## Defect formation energy and gap between filled and empty levels of aluminium vacancies

We consider 14 aluminium vacancies. Their defect formation energy and gap between filled and empty levels were calculated with VASP at the r2SCAN level and are listed below.

| crystal | crystal structure | defect | defect formation energy (eV) | gap between filled and empty levels (eV) |
|---|---|---|---|---|
| AlGa2SbAs2 | Imm2 | Al vacancy, cell of 29 atoms | 2.8 | 0.00 |
| AlGaAg2Se4 | I-4 | Al vacancy, cell of 31 atoms | 4.7 | 0.00 |
| Al2InP3 | Pmm2 | Al vacancy (site 3 of 3), cell of 23 atoms | 5.4 | 0.00 |
| Al2Ru | Fddd | Al vacancy, cell of 23 atoms | 3.6 | 0.00 |
| ScAl5N6 | R3 | Al vacancy (site 2 of 3), cell of 23 atoms | 9.2 | 0.00 |
| Al2Ga6AsP7 | P3m1 | Al vacancy (next to 4 P), cell of 47 atoms | 5.5 | 0.00 |
| Al4Ga2As3P3 | Pm | Al vacancy (site 2 of 4), cell of 23 atoms | 4.5 | 0.00 |
| Al3Ga2Sb5 | R3m | Al vacancy (site 1 of 3), cell of 29 atoms | 2.8 | 0.00 |
| AlIn2PN2 | Cm | Al vacancy (next to 1 N), cell of 35 atoms | 5.7 | 0.05 |
| ScAl2GaO6 | R3 | Al vacancy (site 1 of 2), cell of 39 atoms | 12.9 | 0.13 |
| AlGaO3 | R32 | Al vacancy, cell of 39 atoms | 13.0 | 0.17 |
| Na3LiAl4O8 | C2 | Al vacancy (site 1 of 3), cell of 31 atoms | 13.0 | 0.19 |
| Al2GaInO6 | R3 | Al vacancy (site 2 of 2), cell of 39 atoms | 12.7 | 0.22 |
| ScAlN2 | Pna2_1 | Al vacancy, cell of 31 atoms | 9.5 | 0.60 |

Averaged over the 4 crystals that contain oxygen, the defect formation energy is 12.9 eV. For the remaining crystals the mean is 5.4 eV. A tendency can be seen in the table: a higher defect formation energy mostly comes with a larger gap between filled and empty levels. Not every pair follows this pattern. For the Al vacancy in AlGaO3 the defect formation energy is 13.0 eV and for the Al vacancy in ScAlN2 it is 9.5 eV, so the Al vacancy in AlGaO3 has the higher defect formation energy, yet the gap between filled and empty levels of the Al vacancy in AlGaO3, 0.17 eV, is smaller than the 0.60 eV of the Al vacancy in ScAlN2.

All defects considered are neutral. Their energies are given for atoms exchanged with the pure elements.